Calculations with SevenNet-l3i5 in SevenNet 0.13.0 supplied the volume per atom and lattice parameter b shown here for 6 crystals of space group Pmna. The mean atomic mass needs no calculation beyond the formula itself.

```
crystal	mean atomic mass (u)	volume per atom (Å³)	b (Å)
Sr2ZrTiO6	41	13.378	8.0698
Sr2ZrRuO6	46	13.499	8.1082
Sr2ZrSnO6	48	14.102	8.2034
Sr2ZrHfO6	54	14.152	8.2305
SiGeSn	73	25.799	8.1509
SnSb	120	28.950	12.0500
```

Values of volume per atom range from 13.378 Å³ for Sr2ZrTiO6 up to 28.950 Å³ for SnSb. Sorted by volume per atom, the crystals fall in exactly the same order as sorted by mean atomic mass, without exception.

These calculations leave open whether each crystal can be made. Some are known only on paper.